## Minimum direct gaps for a set of crystals with the zinc-blende structure

This section reports the minimum direct gaps of 13 crystals with the zinc-blende structure. The values were computed at the PBE level using Elk. The structures were not relaxed at the level used here. They were relaxed beforehand with r2SCAN. Mean atomic masses are taken from the formula of each crystal.

| crystal | minimum direct gap (eV) | mean atomic mass (u) |
|---|---|---|
| ZnS | 2.1 | 49 |
| CdSe | 0.6 | 96 |
| TiC | 0.4 | 30 |
| HfC | 0.3 | 95 |
| SnC | 0.7 | 65 |
| InP | 0.6 | 73 |
| SiC | 4.6 | 20 |
| ZnTe | 1.2 | 96 |
| GaP | 1.8 | 50 |
| AlN | 4.2 | 20 |
| BP | 3.4 | 21 |
| AlP | 3.2 | 29 |
| AlAs | 2.0 | 51 |

The minimum direct gap ranges from 0.3 eV for HfC to 4.6 eV for SiC. Where the mean atomic mass is higher, the minimum direct gap is mostly smaller. The tendency does not hold for ZnTe and TiC: ZnTe has the higher mean atomic mass, 96 u against 30 u, but a larger minimum direct gap, 1.2 eV against 0.4 eV.